The table lists the volume per atom, density and formation energy of 8 crystals that contain cobalt, calculated with r2SCAN in the unnamed plane-wave code.

```
crystal              volume per atom (Å³)  density (g/cm³)  formation energy (eV/atom)
MgCo2O4 (Pmmn)                      9.474            5.162                       -1.77
Ti2NbAl5Co4 (Pm)                   13.520            5.724                       -0.26
CoPb2 (I4/mcm)                     20.650           12.688                        0.39
Ti2CoNi2Si4 (P3m1)                 13.733            5.164                       -0.61
TiCo3Ru3Mo (Pm)                    12.644           10.241                       -0.04
LiCoF4 (P2_1/c)                    10.650            3.687                       -2.52
La2MnCoO6 (R-3)                    11.601            6.980                       -2.81
Ti2CoNiSi2 (P2_1/m)                12.877            5.793                       -0.82
```

MgCo2O4 shows the smallest volume per atom, 9.474 Å³, and CoPb2 the largest, 20.650 Å³. A larger volume per atom tends to go with a higher formation energy. Ti2CoNi2Si4 and TiCo3Ru3Mo go against this tendency: Ti2CoNi2Si4 has the larger volume per atom (13.733 Å³ against 12.644 Å³), yet its formation energy is lower (-0.61 eV/atom against -0.04 eV/atom).